Niobium-doped crystals compared by substitution energy and density of states near the Fermi level

This table covers 8 niobium-doped crystals. It shows substitution energy and density of states near the Fermi level. Each value is a PBEsol result from Quantum ESPRESSO.

```
crystal   crystal structure                                                                defect  substitution energy (eV)  DOS within 0.4 eV of the Fermi level (states/eV per atom)
HfTiN2               P4/mmm                                            Nb-doped, cell of 32 atoms                       1.3                                                        0.4
ZrRuAs                P-62m                                            Nb-doped, cell of 27 atoms                       1.2                                                        0.5
HfTi3CN3                R3m  Nb-doped, +4.5% biaxial strain in the (0001) plane, cell of 32 atoms                       1.1                                                        0.4
ZrWCO                   R3m                                            Nb-doped, cell of 28 atoms                       1.0                                                        0.3
HfMo2           cubic Laves                                            Nb-doped, cell of 24 atoms                       0.7                                                        0.6
TaMo              CsCl type                                            Nb-doped, cell of 32 atoms                       0.1                                                        0.7
Cr2WP3                P-6m2                                            Nb-doped, cell of 24 atoms                      −0.5                                                        0.5
ReW2O9                 Cmmm                                            Nb-doped, cell of 24 atoms                      −1.3                                                        0.1
```

No clear link between density of states near the Fermi level and substitution energy appears here. The highest density of states near the Fermi level belongs to Nb-doped TaMo (0.7 states/eV per atom). The lowest density of states near the Fermi level belongs to Nb-doped ReW2O9 (0.1 states/eV per atom). For these defects, the charge is zero. Their energies are given for exchange of atoms with the pure elements.